Results on elastic constant C11 and transverse speed of sound for crystals of space group Pa-3

So far, 12 crystals of space group Pa-3 have been calculated with PET-OMat-S+D3(BJ) in UPET, and their elastic constant C11 and transverse speed of sound are listed in the table.

```
crystal  C11 (GPa)  transverse speed of sound (km/s)
SrTe2           34                              0.94
CaTe2           51                              1.46
TlHO2          162                              1.95
InAs            88                              2.02
MgTe2           76                              2.18
BeTe2           88                              2.27
GaAs           117                              2.62
LuHO2          237                              2.74
AlAs           121                              3.07
InHO2          239                              3.18
ScHO2          295                              4.79
AlHO2          436                              6.31
```

At 6.31 km/s, the transverse speed of sound of AlHO2 is the highest in the set, while SrTe2 comes lowest with 0.94 km/s. In general, the elastic constant C11 is higher where the transverse speed of sound is higher, with some exceptions.

For BeTe2 and TlHO2, things go the other way: BeTe2 leads in transverse speed of sound with 2.27 km/s against 1.95 km/s, but its elastic constant C11 is lower, at 88 GPa compared with 162 GPa. For BeTe2 2.27 km/s, MgTe2 2.18 km/s, CaTe2 1.46 km/s, SrTe2 0.94 km/s, the transverse speed of sound decreases steadily as one element moves down its group.